Here we compare 8 antimony-doped crystals that contain nitrogen. For each one the table gives the change in volume per atom and distance to the site's neighbours. The values come from CHGNet 0.3.0 calculations in the chgnet package.

```
crystal	crystal structure	defect	change in volume (%)	mean distance to neighbours (Å)
ScN	rock salt	Sb-doped, cell of 32 atoms	0.02	2.22
TiPN3	Amm2	Sb-doped, cell of 30 atoms	0.99	2.04
WMo3N4	P-3m1	Sb-doped, cell of 32 atoms	1.13	2.33
Al3GaP2N2	Pm	Sb-doped, cell of 32 atoms	1.98	2.60
LiGe2N3	Cmc2_1	Sb-doped, cell of 36 atoms	2.05	2.03
ZnGeN2	R3m	Sb-doped, cell of 28 atoms	3.08	2.08
Mg4Si2GeSnN8	P1	Sb-doped, cell of 32 atoms	3.71	2.02
Si3N4	P6_3/m	Sb-doped, cell of 28 atoms	4.28	1.97
```

- Sb-doped Al3GaP2N2 has the largest distance to the site's neighbours in the table, at 2.60 Å. Sb-doped Si3N4 has the smallest, at 1.97 Å.
- The distance to the site's neighbours and the change in volume per atom tend to move in opposite directions. A larger distance to the site's neighbours usually goes with a smaller change in volume per atom.
- Sb-doped ScN has a distance to the site's neighbours of 2.22 Å and a change in volume per atom of 0.02 %. Sb-doped Al3GaP2N2 has a larger distance to the site's neighbours, 2.60 Å. Its change in volume per atom, 1.98 %, is nonetheless larger. This pair goes against the trend.
- The 3 crystals that contain germanium have a mean distance to the site's neighbours of 2.04 Å. The others have a mean of 2.23 Å.
- A similar distance to the site's neighbours does not mean a similar change in volume per atom. Sb-doped TiPN3 has 2.04 Å and Sb-doped Mg4Si2GeSnN8 has 2.02 Å, but the change in volume per atom is 0.99 % for Sb-doped TiPN3 and 3.71 % for Sb-doped Mg4Si2GeSnN8.